We ran PBEsol calculations in Quantum ESPRESSO 7.5 for 12 crystals of space group Amm2 that contain chlorine. The table shows the resulting formation energy and band gap. The column for mean atomic mass comes from the formula alone.

| crystal | formation energy (eV/atom) | band gap (eV) | mean atomic mass (u) |
|---|---|---|---|
| Li5PS4Cl2 | -1.264 | 2.6 | 22 |
| SnH5CN2Cl3 | -0.601 | 1.5 | 23 |
| NaLiB2Cl8 | -1.255 | 5.4 | 28 |
| Li2BrCl | -1.687 | 4.2 | 32 |
| K5PS4Cl2 | -1.305 | 2.8 | 35 |
| Cu2BrCl | -0.208 | 0.0 | 61 |
| Ag5PS4Cl2 | -0.298 | 1.3 | 64 |
| Ag2BrCl | -0.379 | 0.3 | 83 |
| In2BrCl | -0.775 | 0.6 | 86 |
| CsPbCl3 | -1.573 | 2.1 | 89 |
| Ag2Bi2TeSCl4 | -0.594 | 1.4 | 94 |
| Au2BrCl | 0.073 | 0.0 | 127 |

On the whole, the formation energy is lower in crystals whose band gap is larger. Compare NaLiB2Cl8 (band gap 5.4 eV, formation energy -1.255 eV/atom) with CsPbCl3 (band gap 2.1 eV, formation energy -1.573 eV/atom). Here the crystal with the larger band gap has the higher formation energy. Along Cu2BrCl 0.0 eV, Ag2BrCl 0.3 eV, Au2BrCl 0.0 eV, the steps down the group do not all shift the band gap the same way. Band gaps calculated with PBEsol are usually smaller than measured ones.